Calculated elastic constant C33, elastic constant C44 and minimum optical phonon frequency of crystals of space group P-3m1

Each row gives elastic constant C33, elastic constant C44 and minimum optical phonon frequency for one of 11 crystals of space group P-3m1. The values come from PET-MAD-S 1.6 calculations in UPET.

| crystal | C33 (GPa) | C44 (GPa) | min. optical phonon at Γ (cm⁻¹) |
|---|---|---|---|
| BaSrMg4Sb4 | 69 | 28.5 | 45.79 |
| BaSrMg4As4 | 89 | 39.8 | 60.16 |
| Lu2GaInSe6 | 95 | 16.4 | −28.81 |
| BaSrMg4P4 | 103 | 46.7 | 68.52 |
| SiSn | 123 | 24.1 | 55.87 |
| LiCu3Sn2 | 141 | 24.5 | 42.58 |
| ZnIr2Si2 | 233 | 72.1 | 112.39 |
| NbMo2N3 | 292 | 124.8 | −134.88 |
| Ba3TiSn2O9 | 306 | 105.5 | 100.79 |
| Lu2InN3 | 356 | 88.5 | 88.57 |
| Ti3Mo3C2N4 | 583 | 181.9 | 90.32 |

The elastic constant C33 ranges from 69 GPa for BaSrMg4Sb4 to 583 GPa for Ti3Mo3C2N4. A higher elastic constant C44 tends to go with a higher elastic constant C33. This is a tendency, not a strict rule. BaSrMg4As4 and SiSn go against this tendency. BaSrMg4As4 has the higher elastic constant C44 of the two (39.8 GPa against 24.1 GPa). Yet its elastic constant C33 is lower: 89 GPa against 123 GPa. The elastic constant C33 drops at each step down the group in the series BaSrMg4P4 103 GPa, BaSrMg4As4 89 GPa, BaSrMg4Sb4 69 GPa.

In the table below, a phonon frequency with a minus sign is imaginary. The structure is then not stable in the form given. The calculations say nothing about whether each crystal can be made. Some of them exist only on paper.